# Point defects in crystals that contain antimony: distance to the site's neighbours and change in volume per atom

Listed below are 8 point defects in crystals that contain antimony with their distance to the site's neighbours and change in volume per atom, all calculated in GPAW with PBEsol.

| crystal | crystal structure | defect | mean distance to neighbours (Å) | change in volume (%) |
|---|---|---|---|---|
| Ga3InSbAs3 | Cm | 16.7% C | 2.108 | -7.29 |
| Ga2SbAs | P-4m2 | Be-doped, cell of 32 atoms | 2.361 | -2.09 |
| Al3SbAs2 | Imm2 | Ge-doped, cell of 30 atoms | 2.479 | -1.43 |
| In3Sb2As | P3m1 | Mg-doped, cell of 24 atoms | 2.712 | -0.74 |
| AuSb2 | Pa-3 | 12.5% Sn | 2.786 | -0.52 |
| AlIn2SbAs2 | P3m1 | Te-doped, cell of 24 atoms | 2.867 | 1.04 |
| GaSb | zinc blende | Pb-doped, cell of 32 atoms | 2.886 | 3.04 |
| Ag12Sn3Sb | Pmm2 | 8.33% Mg | 2.972 | 0.97 |

Of the crystals listed, Ag12Sn3Sb with 8.33% Mg has the largest distance to the site's neighbours, at 2.972 Å, and Ga3InSbAs3 with 16.7% C the smallest, at 2.108 Å. As a rule, the distance to the site's neighbours is larger where the change in volume per atom is larger, with some exceptions. Te-doped AlIn2SbAs2 runs against this: its change in volume per atom is larger than that of Ag12Sn3Sb with 8.33% Mg (1.04 % against 0.97 %), yet its distance to the site's neighbours is smaller (2.867 Å against 2.972 Å). Crystals that contain arsenic, 5 in number, average 2.505 Å in distance to the site's neighbours. The remaining ones average 2.881 Å.